### Defect formation energy, maximum shift of a host atom and maximum gap near the Fermi level of point defects in crystals that contain nitrogen

Here are 8 point defects in crystals that contain nitrogen with their defect formation energy, maximum shift of a host atom and maximum gap near the Fermi level. Every value comes from a PBEsol calculation in Quantum ESPRESSO.

```
crystal     crystal structure                                                                       defect  defect formation energy (eV)  max. shift of a host atom (Å)  max. gap near the Fermi level (eV)
ZrSi5N8                   I-4                                   Si vacancy (site 1 of 2), cell of 27 atoms                         7.478                          0.834                               0.995
Sc3GaIn4N8               P3m1                            In-on-Sc antisite (site 2 of 3), cell of 48 atoms                         3.689                          0.146                               0.803
SiGeN2O                    Cm                                          Ge-on-Si antisite, cell of 30 atoms                         2.826                          0.176                               3.576
Si3Ge3N8                   R3                                             H interstitial, cell of 29 atoms                         2.345                          0.186                               2.982
Al2GaN3                  P3m1                                            Li interstitial, cell of 25 atoms                         2.260                          0.094                               2.890
GaAlN2                   P3m1  Ga-on-Al antisite, −2% biaxial strain in the (0001) plane, cell of 36 atoms                         1.808                          0.056                               2.825
Sr4MgZnN4                Cmmm                                   N vacancy (next to 1 Mg), cell of 29 atoms                         1.310                          0.168                               0.668
YScInN3                  Imm2                                           Sc-on-Y antisite, cell of 30 atoms                        -0.319                          0.082                               1.127
```

Sort by maximum shift of a host atom and the defect formation energy mostly climbs along, though a few crystals step out of line. The trend fails for the H interstitial in Si3Ge3N8 and the In-on-Sc antisite in Sc3GaIn4N8. The H interstitial in Si3Ge3N8 leads in maximum shift of a host atom, 0.186 Å to 0.146 Å, and yet its defect formation energy of 2.345 eV is lower than the 3.689 eV of the In-on-Sc antisite in Sc3GaIn4N8. The mean defect formation energy is 4.216 eV for the 3 crystals that contain silicon and 1.750 eV for all the others. The defect formation energy spans from the Sc-on-Y antisite in YScInN3, at -0.319 eV, to the Si vacancy in ZrSi5N8, at 7.478 eV. All defects here are neutral. Their energies are for atoms exchanged with the pure elements.